Density of states near the Fermi level and work function for a set of films that contain titanium

The values below are calculated, not measured. They give the density of states near the Fermi level and work function of 7 films that contain titanium, from PBEsol runs in GPAW 26.7.0. We did not relax the structures again. They had been relaxed with LDA before.

| crystal | crystal structure | film | DOS within 0.2 eV of the Fermi level (states/eV per atom) | work function (eV) |
|---|---|---|---|---|
| TiIrO4(100) | – | 10 Å, O at the surface | 0.579 | 5.93 |
| Ti3Ir3S2O10(100) | – | 10 Å, S at the surface | 0.593 | 6.19 |
| TiRu(110) | CsCl type | 10.7 Å | 0.661 | 4.58 |
| Ti3Ir3Se2O10(100) | – | 10 Å, Se at the surface | 0.597 | 5.76 |
| TiFe2Co3(110) | – | 12 Å, Ti at the surface | 0.917 | 4.40 |
| TiVSi4(010) | Amm2 | 6.9 Å | 0.501 | 4.58 |
| TiSiGe(010) | Fdd2 | 6.4 Å | 0.969 | 4.03 |

Of all crystals here, Ti3Ir3S2O10(100) has the largest work function. Its value is 6.19 eV. The smallest work function belongs to TiSiGe(010), with 4.03 eV. In most cases, a crystal with a larger work function has a lower density of states near the Fermi level. This is a tendency, not a law. Among the departures from this tendency is Ti3Ir3S2O10(100). Its work function of 6.19 eV exceeds the 4.58 eV of TiVSi4(010), whereas its density of states near the Fermi level (0.593 states/eV per atom) is higher than the 0.501 states/eV per atom found for TiVSi4(010).